The following table summarises calculated band gaps for 10 crystals that contain tantalum, obtained with r2SCAN+D3(BJ) in the unnamed plane-wave code. The crystal structures used here had been relaxed beforehand with r2SCAN. The mean atomic mass given in the table is not a calculated result but follows directly from the chemical formula.

| crystal | structure | mean atomic mass (u) | band gap (eV) |
|---|---|---|---|
| TaGaO4 | C2/m | 52.44 | 4.7 |
| ZrTi2TaN4 | C2/m | 52.99 | 0.0 |
| La3Ta2N3O4 | I-4m2 | 73.72 | 0.0 |
| TaNbGa2O8 | P2 | 45.11 | 3.8 |
| Ta3W2 | Fmmm | 182.11 | 0.0 |
| Ta2Nb3As5 | C2/m | 101.52 | 0.0 |
| TaNbBi2O8 | P2 | 68.32 | 2.7 |
| Ca2LaTaO6 | C2/m | 49.60 | 3.9 |
| LaMg2TaO6 | C2/m | 46.45 | 3.7 |
| TaNbGa2O8 | Cm | 45.11 | 4.2 |

On the whole, the mean atomic mass runs against the band gap, with crystals of larger band gap mostly showing a lower mean atomic mass. Comparing TaGaO4 with TaNbGa2O8 (P2) shows a departure from the tendency: TaGaO4 has the larger band gap (4.7 eV versus 3.8 eV) but the higher mean atomic mass (52.44 u versus 45.11 u). Taking the 7 crystals that contain oxygen as one group, their mean band gap comes to 3.3 eV, against 0.0 eV for all other crystals in the table.